Here are 13 crystals of space group Pmc2_1 together with their formation energy and maximum atomic spin moment. These values are calculated, not measured: the method is PBEsol, and the program is VASP. Note the difference in kind here: the mean atomic mass comes from the formula alone, not from the calculations.

```
crystal     mean atomic mass (u)  formation energy (eV/atom)  max. spin moment of an atom (μB)
ZrVO4                      34.36                      −2.842                             0.999
TiVO4                      27.13                      −2.756                             0.960
Mg3NiSi2O8                 22.55                      −2.577                             1.593
MgCuO2                     29.96                      −1.517                             0.605
Mn2SO3                     31.66                      −1.342                             2.815
ScMnNi2P2                  46.54                      −0.903                             3.013
TaIr2MoSi2                119.58                      −0.710                             0.335
CdCuO2                     51.99                      −0.690                             0.554
MnFeB2                     33.10                      −0.510                             1.728
FeCoB2                     34.10                      −0.453                             1.011
VCo4Si                     52.46                      −0.372                             0.429
MnCrAs2                    64.19                      −0.265                             1.967
FeGeSeS                    59.88                      −0.046                             3.181
```

Comparing maximum atomic spin moment with formation energy, we find no clear relation between the two in this table. The mean maximum atomic spin moment is 2.381 μB for the 4 crystals that contain manganese and 1.074 μB for those that do not. ZrVO4 and FeCoB2 have almost equal maximum atomic spin moment, 0.999 μB and 1.011 μB. Their formation energy, however, is quite different, −2.842 eV/atom for ZrVO4 and −0.453 eV/atom for FeCoB2.

As always with such calculations, they do not show whether all of these crystals can be made, and some have only been studied on paper.